Here are the gap between filled and empty levels and defect formation energy I calculated for 8 point defects in crystals that contain tellurium, using PBE+D3(BJ) as implemented in Quantum ESPRESSO 7.5.

```
crystal      crystal structure                                                                              defect  gap between filled and empty levels (eV)  defect formation energy (eV)
Bi4Te3Se3                   Pm                                          Bi vacancy (site 6 of 8), cell of 39 atoms                                      0.00                         2.217
Sb2TeSeS                   R3m                                                   Te interstitial, cell of 36 atoms                                      0.15                         2.004
Ga2In2TeSe3               P3m1  Se vacancy (site 2 of 3), −3% biaxial strain in the (0001) plane, cell of 31 atoms                                      0.00                         1.882
Bi3SbTe6                   R3m                                          Te vacancy (site 4 of 6), cell of 29 atoms                                      0.37                         1.613
Sb4Te3Se3                 P2/m                                          Sb vacancy (site 1 of 2), cell of 29 atoms                                      0.00                         1.550
Sb2Te2Se                  R-3m         Se-on-Sb antisite, +2% biaxial strain in the (0001) plane, cell of 35 atoms                                      0.00                         1.238
In4TeSe2S                 P3m1                                   Te-on-Se antisite (site 1 of 2), cell of 32 atoms                                      0.30                         0.480
Sb6Te5Se4                   Cm                                   Te-on-Se antisite (site 2 of 4), cell of 30 atoms                                      0.12                         0.328
```

Sorting the table by defect formation energy does not bring the gap between filled and empty levels into any recognisable order. All defects here are neutral, with energies given for atoms exchanged with the pure elements.